### Calculated elastic constant C33, elastic constant C13 and mean nearest-neighbour distance of crystals of space group P-6m2

We calculated the elastic constant C33, elastic constant C13 and mean nearest-neighbour distance of 15 crystals of space group P-6m2. The method was PET-OMat-S, and the program was UPET. The results are in the table. Unlike the other columns, the mean atomic mass was not computed. It was derived from the formula.

| crystal | C33 (GPa) | C13 (GPa) | mean atomic mass (u) | mean nearest-neighbour distance (Å) |
|---|---|---|---|---|
| TaMo5N6 | 622.29 | 252 | 62.06 | 2.189 |
| Ni2CuRu | 313.04 | 130 | 70.50 | 2.533 |
| Pd2Ir2SiGe | 320.34 | 128 | 116.33 | 2.545 |
| TiCo6Si3Ge3 | 454.75 | 104 | 54.12 | 2.380 |
| ZrWSi2 | 191.29 | 100 | 82.81 | 2.487 |
| MgZrCu2O4 | 228.39 | 92 | 38.33 | 2.069 |
| In2Ni3Pd | 197.04 | 69 | 85.36 | 2.572 |
| Ni2Cu3Ag3 | 207.10 | 60 | 78.95 | 2.469 |
| NbMnFe4 | 223.96 | 58 | 61.87 | 2.466 |
| Al6CoPt | 236.36 | 55 | 51.99 | 2.485 |
| InCuSn2 | 65.71 | 47 | 103.95 | 2.769 |
| Ti2VCo2Ge | 299.01 | 46 | 56.20 | 2.483 |
| TaSbS2 | 191.33 | 30 | 91.71 | 2.565 |
| LiCe2ZnIn2 | 77.52 | 27 | 97.03 | 2.886 |
| LaGePb | 76.76 | 26 | 139.58 | 3.048 |

The elastic constant C13 was highest for TaMo5N6 (252 GPa) and lowest for LaGePb (26 GPa). Elastic constant C13 and elastic constant C33 tended to rise together. A higher elastic constant C13 usually came with a higher elastic constant C33. ZrWSi2 went against this. Its elastic constant C13 was higher than that of Ti2VCo2Ge (100 GPa against 46 GPa). Yet its elastic constant C33 was lower: 191.29 GPa against 299.01 GPa.